## Computed volume per atom, band gap and Young's modulus of selected crystals that contain oxygen

This brief collects calculated values of volume per atom, band gap and Young's modulus for 9 crystals that contain oxygen. All calculations were done with PW91 in GPAW 26.7.0.

```
crystal,structure,volume per atom (Å³),band gap (eV),Young's modulus (GPa)
HgO,zinc blende,18.576,0.0,17
HgO,wurtzite,18.464,0.0,23
CdO,zinc blende,16.755,0.0,51
BaSnO3,cubic perovskite,14.488,0.5,224
BaCaSn2O6,Fm-3m,13.904,1.0,222
CaSnO3,cubic perovskite,13.284,1.5,214
ZnO,zinc blende,12.219,0.7,112
MgZnO2,P4/mmm,9.844,1.5,228
MgO,rock salt,9.582,4.6,283
```

As a rule, the band gap is larger where the Young's modulus is higher, though the trend is not strict. The trend does not hold for BaSnO3 and CaSnO3. Although BaSnO3 has a higher Young's modulus (224 GPa versus 214 GPa), its band gap is smaller, at 0.5 eV compared with 1.5 eV. Of the crystals listed, 3 contain tin. Their mean Young's modulus is 220 GPa, compared with 119 GPa for the others.

As is common for PW91, the calculated band gaps are likely smaller than measured ones.